# Crystals of space group I422 and their formation energy, minimum optical phonon frequency and volume per atom

We calculated the formation energy, minimum optical phonon frequency and volume per atom of 9 crystals of space group I422 with PET-MAD-S 1.6, using UPET, and the results are collected in the table.

```
crystal   formation energy (eV/atom)  min. optical phonon at Γ (cm⁻¹)  volume per atom (Å³)
GaIn3Te4                      −0.334                              −53                  32.2
Sb2Se8I                        0.074                              −83                  29.1
Nb2Se8I                       −0.663                               35                  27.9
V2Se8I                        −0.499                               30                  26.9
In4CuAg                       −0.008                               49                  21.0
CsKH2F4                       −2.400                              −27                  16.2
Al4CuIr                       −0.464                              144                  15.1
Al4CuRh                       −0.435                              140                  15.1
ZnAl4Cu                       −0.052                              139                  15.0
```

As a rule, though not a strict one, the crystals with a higher minimum optical phonon frequency are those with a smaller volume per atom. The tendency does not always hold. For Nb2Se8I the minimum optical phonon frequency is 35 cm⁻¹, for CsKH2F4 it is −27 cm⁻¹. The volume per atom of Nb2Se8I is 27.9 Å³, which is larger than the 16.2 Å³ of CsKH2F4. The highest minimum optical phonon frequency in the table belongs to Al4CuIr, at 144 cm⁻¹, and the lowest to Sb2Se8I, at −83 cm⁻¹.

If we look down the frequency column and find a negative number, we should take it as an imaginary frequency. That is the sign that the structure would not remain stable in this arrangement.